Each row of the table is one of 6 films with (100) faces that contain germanium, with its net spin moment per atom and density of states near the Fermi level as obtained from r2SCAN calculations in the unnamed code. The calculations start from structures that were relaxed earlier with PBEsol.

| crystal | crystal structure | film | net moment per atom (μB) | DOS within 0.2 eV of the Fermi level (states/eV per atom) |
|---|---|---|---|---|
| Co3Ru3Si3Ge2Sn(100) | – | 14 Å, Sn at the surface | 0.17 | 0.421 |
| Co3Ru3Si3Ge2Pb(100) | – | 14 Å, Pb at the surface | 0.17 | 0.469 |
| CoRuSiGe(100) | – | 14 Å, Ge at the surface | 0.17 | 0.380 |
| Co5Si3Ge2(100) | C2/m | 17.9 Å | 0.26 | 0.446 |
| Co3PdRu3Si3Ge2(100) | – | 14 Å, Pd at the surface | 0.40 | 0.363 |
| YMn2GeC(100) | Cmcm | 7.4 Å | 0.91 | 0.495 |

The two ends of the density of states near the Fermi level column are YMn2GeC(100), whose value of 0.495 states/eV per atom is the highest, and Co3PdRu3Si3Ge2(100), whose value of 0.363 states/eV per atom is the lowest. The values in the table do not show any clear tendency linking the density of states near the Fermi level with the net spin moment per atom.